### Calculated layer spacing and mean nearest-neighbour distance for sheets that contain tin

Calculated with PBE+D3(BJ) in VASP 6.6.1, the layer spacing and mean nearest-neighbour distance of 17 sheets that contain tin are listed here.

```
crystal                     form  layer spacing (Å)  mean nearest-neighbour distance (Å)
SnS2                    4 layers              5.847                                 2.58
ZnSnTe2                 2 layers              8.229                                 2.71
ZnSnSe2     parallel, Se over Se              8.534                                 2.56
HgSnSe2                 3 layers              4.611                                 2.65
BeSnS2                  4 layers              4.403                                 2.21
Sn2Se3S                 2 layers              5.998                                 2.66
HfSnTe3S                2 layers              6.490                                 2.75
TaSnSe2S2               2 layers              5.842                                 2.55
VSn2Se3S3               2 layers              5.833                                 2.50
MoSnS4                  2 layers              5.808                                 2.45
MoSnSe2S2               2 layers              5.824                                 2.48
VSnSe2S2                2 layers              5.767                                 2.45
Pt2SnSe3S3              2 layers              5.384                                 2.45
SnTeSe                  4 layers              5.977                                 2.84
ZrSnS4                  4 layers              5.766                                 2.56
VSnSe3S                 2 layers              5.747                                 2.47
PtSnSeS3                2 layers              5.406                                 2.45
```

The largest mean nearest-neighbour distance is that of SnTeSe, at 2.84 Å, and the smallest is that of BeSnS2, at 2.21 Å. A larger layer spacing tends to go with a larger mean nearest-neighbour distance, though not without exceptions. MoSnS4 and HgSnSe2 go against this tendency. The layer spacing of MoSnS4 is 5.808 Å and that of HgSnSe2 is 4.611 Å, but the mean nearest-neighbour distance of MoSnS4, 2.45 Å, is smaller than that of HgSnSe2, 2.65 Å.